Crystals of space group P3m1 that contain nitrogen: lattice parameter a, Grüneisen parameter and heat capacity at 300 K

The table lists the lattice parameter a, Grüneisen parameter and heat capacity at 300 K of 13 crystals of space group P3m1 that contain nitrogen, calculated with PET-OMAD-S in UPET. The mean atomic mass is taken from the formula rather than from the calculations.

```
crystal	mean atomic mass (u)	a (Å)	Grüneisen parameter at 300 K	isobaric heat capacity at 300 K (J/(K·mol of atoms))
Al2InP2N	40.8	3.7527	0.6	20.3
YScN2	40.5	3.8499	1.0	19.8
YGaN2	46.7	3.5211	0.7	19.7
ScAlInN3	38.1	3.1146	2.0	19.6
Al2PN	24.7	3.4520	0.8	19.1
YAlN2	36.0	3.4425	1.1	18.8
Al3PN2	23.3	3.2995	0.8	17.9
InBPN	42.7	3.3512	0.8	17.8
ScAl2N3	23.5	3.1913	0.8	16.7
GaBPN	31.4	3.1836	0.8	16.7
Al2GaN3	27.6	3.1254	0.8	16.3
AlBPN	20.7	3.1568	0.7	15.8
AlB2N3	15.1	2.7386	0.9	11.7
```

Of all entries, Al2InP2N has the highest heat capacity at 300 K (20.3 J/(K·mol of atoms)) and AlB2N3 the lowest (11.7 J/(K·mol of atoms)). Crystals with a higher heat capacity at 300 K mostly have a larger lattice parameter a as well. ScAlInN3 and InBPN go against this tendency. The heat capacity at 300 K of ScAlInN3 is higher (19.6 J/(K·mol of atoms) against 17.8 J/(K·mol of atoms)), yet its lattice parameter a is smaller: 3.1146 Å against 3.3512 Å.